The table lists the degree of spin polarisation near the Fermi level and net spin moment per atom of 12 crystals that contain manganese. The values were calculated with PBEsol in SIESTA 5.4.2. The geometries come from an earlier relaxation with LDA.

| crystal | degree of spin polarisation (%) | net moment per atom (μB) |
|---|---|---|
| MnBi (NiAs type) | 0 | 1.7 |
| TaMnGe4 (C2/m) | 9 | 0.2 |
| MnFeNi4Pt2 (Pmmm) | 19 | 1.2 |
| La2Mn3AuSi4 (P-4m2) | 19 | 0.6 |
| MnNi3B2C2 (P-6m2) | 21 | 0.1 |
| MnRh (P4/mmm) | 24 | 0.6 |
| MnS (rock salt) | 27 | 1.9 |
| MnFeNi6 (P4/mmm) | 27 | 1.2 |
| MnRhP4 (P2/m) | 30 | 0.0 |
| MnCoAgSn (F-43m) | 38 | 1.1 |
| MnCoNi3Pd3 (P-4m2) | 65 | 0.0 |
| MnFe2Si (Heusler) | 97 | 0.8 |

MnFe2Si has the highest degree of spin polarisation near the Fermi level in the table (97 %). The lowest belongs to MnBi (0 %). The degree of spin polarisation near the Fermi level does not follow the net spin moment per atom in any clear way here.